The table lists the volume per atom, Young's modulus, minimum direct gap and isotopically pure lattice thermal conductivity at 300 K of 6 crystals that contain tin. I calculated all values with PBEsol in the unnamed code.

```
crystal	structure	volume per atom (Å³)	Young's modulus (GPa)	minimum direct gap (eV)	lattice thermal conductivity at 300 K, single isotopes (W/(m K))
Ge5SnN8	R-3m	10.5	367	1.3	33
SiGeSn2O8	Cmmm	10.3	298	1.4	26
Ba3TiSn2O9	P-3m1	13.5	251	3.0	6
Si4Sn	C2/m	22.5	123	0.4	33
SnPb3Te2Se2	R3m	30.2	73	0.2	1
SnPb6Te7	R-3m	33.1	69	0.5	2
```

- The Young's modulus and the volume per atom tend to move in opposite directions in this set.
- Against this trend, Ge5SnN8 has a volume per atom of 10.5 Å³, which is larger than the 10.3 Å³ of SiGeSn2O8, although its Young's modulus of 367 GPa is higher than the 298 GPa of SiGeSn2O8.
- The highest Young's modulus in the table belongs to Ge5SnN8 (367 GPa), the lowest to SnPb6Te7 (69 GPa).